# Poisson's ratio and band gap across crystals that contain tellurium

Here are Poisson's ratio and band gap for 12 crystals that contain tellurium. All values come from PBEsol calculations run in the unnamed plane-wave code.

| crystal | structure | Poisson's ratio | band gap (eV) |
|---|---|---|---|
| Ge3Sn3Te3Se2S | Cm | 0.23 | 0.200 |
| Be4Te3O | P-43m | 0.25 | 0.000 |
| Zn4BeTe2Se3 | Imm2 | 0.29 | 1.203 |
| Cu2GeTe3 | Imm2 | 0.32 | 0.000 |
| Sc2TeSe | R-3m | 0.30 | 0.000 |
| Mg2ZnCdTe4 | P3m1 | 0.35 | 1.116 |
| Mg2Cd2HgTe5 | R3m | 0.35 | 0.516 |
| Mg4BeCdTe6 | Cm | 0.34 | 2.129 |
| Sr4TeS3 | Pm-3m | 0.24 | 2.022 |
| AlGaTeS2 | Cc | 0.21 | 1.935 |
| MgCd5Te3Se3 | P3m1 | 0.36 | 0.350 |
| MgGaInTe4 | I-4 | 0.27 | 1.210 |

The Poisson's ratio runs from 0.21 for AlGaTeS2 up to 0.36 for MgCd5Te3Se3. Sorting by Poisson's ratio leaves the band gap column without any clear trend. If we group the 3 crystals that contain sulfur on their own, their Poisson's ratio averages 0.23. The others average 0.31.